The table below lists density and volume per atom for 15 crystals that contain copper, all calculated at the PBE level with VASP 6.6.1.

```
crystal	density (g/cm³)	volume per atom (Å³)
NaZn2CuH6 (Fm-3m)	3.97	9.3
MgCu2N2 (P-3m1)	5.59	10.7
Cu3N (P6_322)	7.55	11.3
BaGaCuH6 (F-43m)	4.27	12.0
CuRh (Pmmn)	10.43	13.3
NbAl3Cu3Mo (Pm)	6.57	14.5
Al8Cu2PtIr (C222)	6.50	15.5
Li2CuSb (F-43m)	5.17	16.0
NdCuO2 (R-3m)	5.79	17.2
Cu2Hg2N (P4/mmm)	10.10	17.8
CuSn5O6 (Cm)	5.54	18.8
Li2TiCu2S4 (Cm)	3.10	18.9
CaMgCuS3 (P-62m)	2.95	21.0
Cu2SnP2Cl2 (Fmm2)	3.95	22.7
SrCaCu2Bi4 (P4mm)	8.26	27.4
```

Ranked by volume per atom, SrCaCu2Bi4 stands at the top with 27.4 Å³ and NaZn2CuH6 at the bottom with 9.3 Å³. Here, density seems unrelated to volume per atom. For each crystal, density follows from the mean atomic mass and the volume per atom: the first divided by the second, in u and Å³, times 1.6605 for g/cm³.